The table below lists the mean nearest-neighbour distance, density and band gap of 9 crystals that contain selenium. All values were calculated with PBEsol in VASP.

```
crystal,structure,mean nearest-neighbour distance (Å),density (g/cm³),band gap (eV)
ZnHg7Te5Se3,R3m,2.7026,7.691,0.000
NbSe,NiAs type,2.6184,8.265,0.000
ZnHg3Te2Se2,Cm,2.6147,7.490,0.000
Mg3SnTe2Se2,Pmmm,2.8592,5.065,0.000
ZnCd5TeSe5,Cm,2.5875,5.667,0.373
BePbSeS,P3m1,2.3215,5.712,0.379
LiScTeSe,R3m,2.6275,3.801,0.918
SiSnSe4,C2,2.3538,4.184,0.951
SiSnSe2S2,C2,2.2329,3.868,1.601
```

The band gap and the density tend to run in opposite directions here. Where the band gap is larger, the density is mostly lower. Compare BePbSeS with Mg3SnTe2Se2: the band gap of BePbSeS is larger (0.379 eV against 0.000 eV), while its density is higher (5.712 g/cm³ against 5.065 g/cm³). This runs against the tendency. Band gaps calculated with PBEsol are usually smaller than measured ones.